For 16 sheets that contain phosphorus, the band gap and ionisation energy given below were calculated with rev-vdW-DF2 using VASP 6.6.1.

```
crystal                                form  band gap (eV)  ionisation energy (eV)
MgSnP2S6                           2 layers          1.765                    5.86
MnGeP2Se6                      single layer          0.655                    5.23
CrPS4                          single layer          0.669                    5.86
GePbPBr                            2 layers          0.602                    5.40
AsPO4                          single layer          4.266                    8.87
MnSnP2S6                           2 layers          1.004                    5.61
SnPS3                              2 layers          1.604                    5.91
PtSnP2Se6                          2 layers          0.802                    5.55
Ti2Tl2AsPSe10                  single layer          0.920                    5.84
SiP                            single layer          1.911                    6.00
AlPN2                          single layer          1.723                    6.16
BP             turned 180°, B over a hollow          0.450                    4.86
AgBiP2Se6                          2 layers          1.255                    5.66
PbPTe3                             2 layers          0.879                    5.24
SnPHO3                             2 layers          3.663                    6.19
CoAs2PCl2                          2 layers          0.208                    5.19
```

Of the crystals listed, AsPO4 has the highest ionisation energy (8.87 eV) and BP the lowest ionisation energy (4.86 eV). Crystals with a larger band gap generally have a higher ionisation energy. The tendency does not hold for MnSnP2S6 and CrPS4: the band gap of MnSnP2S6 is larger (1.004 eV against 0.669 eV), while its ionisation energy is lower (5.61 eV against 5.86 eV). Crystals that contain arsenic, 3 in number, average an ionisation energy of 6.63 eV, the others 5.66 eV.